Results for cobalt-doped crystals: substitution energy and density of states near the Fermi level

PBE calculations in VASP give the substitution energy and density of states near the Fermi level shown below for 6 cobalt-doped crystals.

| crystal | crystal structure | defect | substitution energy (eV) | DOS within 0.4 eV of the Fermi level (states/eV per atom) |
|---|---|---|---|---|
| TiPt | Pmma | Co-doped, cell of 32 atoms | 1.31 | 1.049 |
| GaCuTe2 | R-3m | Co-doped, cell of 28 atoms | -0.10 | 0.521 |
| PdSbTe | P2_13 | Co-doped, cell of 24 atoms | 0.63 | 0.476 |
| LaAl2Ru2B | P4/mmm | Co-doped, cell of 24 atoms | 0.59 | 0.442 |
| Ni2PdPtSi4 | Pm | Co-doped, cell of 32 atoms | 0.10 | 0.298 |
| NiPtSi2 | Pmc2_1 | Co-doped, cell of 32 atoms | -0.29 | 0.267 |

Broadly, a crystal with a higher density of states near the Fermi level also has a higher substitution energy. This does not hold for Co-doped GaCuTe2 and Co-doped LaAl2Ru2B. Although Co-doped GaCuTe2 has the higher density of states near the Fermi level (0.521 states/eV per atom against 0.442 states/eV per atom), its substitution energy of -0.10 eV is lower than the 0.59 eV of Co-doped LaAl2Ru2B. These defects carry no charge, and their energies assume atoms exchanged with the pure elements.